For 11 point defects in crystals that contain aluminium, the maximum gap near the Fermi level and maximum shift of a host atom were calculated with the unnamed code at the r2SCAN level and are given in the table.

\begin{tabular}{lrrrr}
\hline
crystal & crystal structure & defect & max. gap near the Fermi level (eV) & max. shift of a host atom (Å) \\
\hline
GaAlN2 & Cm & Al interstitial, cell of 37 atoms & 1.145 & 1.15 \\
MgAlInO4 & R3m & Al interstitial, cell of 29 atoms & 2.494 & 0.88 \\
ScAlIn3N5 & R3m & O interstitial, cell of 31 atoms & 0.890 & 0.63 \\
AlGa3In4N8 & Cm & Ga vacancy (site 3 of 3), cell of 31 atoms & 0.278 & 0.44 \\
MnAl2O4 & spinel & Al vacancy, cell of 55 atoms & 3.067 & 0.29 \\
AlGaSbAs & R3m & As-on-Ga antisite, +0.8\% biaxial strain in the (0001) plane, cell of 28 atoms & 0.390 & 0.28 \\
Al2InSb3 & Cm & In vacancy (site 1 of 2), cell of 23 atoms & 0.962 & 0.26 \\
Al5In3N8 & Pm & N vacancy (site 2 of 8), cell of 31 atoms & 2.337 & 0.24 \\
Al4As3P & Amm2 & Al interstitial, cell of 65 atoms & 0.778 & 0.20 \\
AlIn3P4 & P-43m & Al-on-In antisite, cell of 32 atoms & 1.716 & 0.15 \\
YSc3AlN5 & R3m & N vacancy (site 5 of 5), cell of 29 atoms & 0.842 & 0.10 \\
\hline
\end{tabular}

- The maximum gap near the Fermi level is largest for the Al vacancy in MnAl2O4 (3.067 eV) and smallest for the Ga vacancy in AlGa3In4N8 (0.278 eV).
- No clear relation between the maximum gap near the Fermi level and the maximum shift of a host atom can be seen in this table.
- Averaged over the 3 crystals that contain gallium, the maximum gap near the Fermi level is 0.604 eV, compared with 1.636 eV for the remaining crystals.